# Band gaps of crystals with the zinc-blende structure

The values of band gaps below were calculated, not measured. They cover 11 crystals with the zinc-blende structure and were obtained with HSE06@PBE in GPAW. These calculations start from structures already relaxed with LDA. The mean atomic mass is not a result of the calculations. It follows from the formula.

| crystal | band gap (eV) | mean atomic mass (u) |
|---|---|---|
| SiC | 2.250 | 20.0 |
| MgO | 5.405 | 20.2 |
| AlP | 2.292 | 29.0 |
| ZnS | 3.550 | 48.7 |
| GaP | 2.208 | 50.3 |
| SiGe | 1.055 | 50.4 |
| AlAs | 2.077 | 51.0 |
| SnC | 1.678 | 65.4 |
| CdS | 2.101 | 72.2 |
| InP | 1.482 | 72.9 |
| AlSb | 1.714 | 74.4 |

On the whole, the mean atomic mass drops as the band gap rises. CdS and SiGe go against the tendency. The band gap is larger for CdS, at 2.101 eV against 1.055 eV. Its mean atomic mass is still higher, at 72.2 u against 50.4 u.